This section collects elastic constant C11 and volume per atom for 9 crystals that contain germanium. The values are results of PET-OMAD-S calculations carried out with UPET 0.3.1.

```
crystal	C11 (GPa)	volume per atom (Å³)
MoGe2 (I4/mmm)	305	14.803
Ge2C (Fd-3m)	122	14.338
ZnGeO3 (R-3)	349	9.914
Ge4SeS3 (R-3m)	117	19.624
Ca2LiGe (F-43m)	25	22.923
CaCo2Ge2 (I4/mmm)	186	15.596
PdIrGe (P4/nmm)	235	15.372
ZrSi3Ge3C (P3m1)	154	19.642
Pd4SiGe (P-6)	253	14.325
```

The largest volume per atom in the table belongs to Ca2LiGe, at 22.923 Å³, and the smallest to ZnGeO3, at 9.914 Å³. When the crystals are compared pairwise, the one with the higher elastic constant C11 mostly has the smaller volume per atom. Not every pair follows the rule. For CaCo2Ge2 the elastic constant C11 is 186 GPa and for Ge2C it is 122 GPa, yet the volume per atom of CaCo2Ge2 (15.596 Å³) is larger than that of Ge2C (14.338 Å³).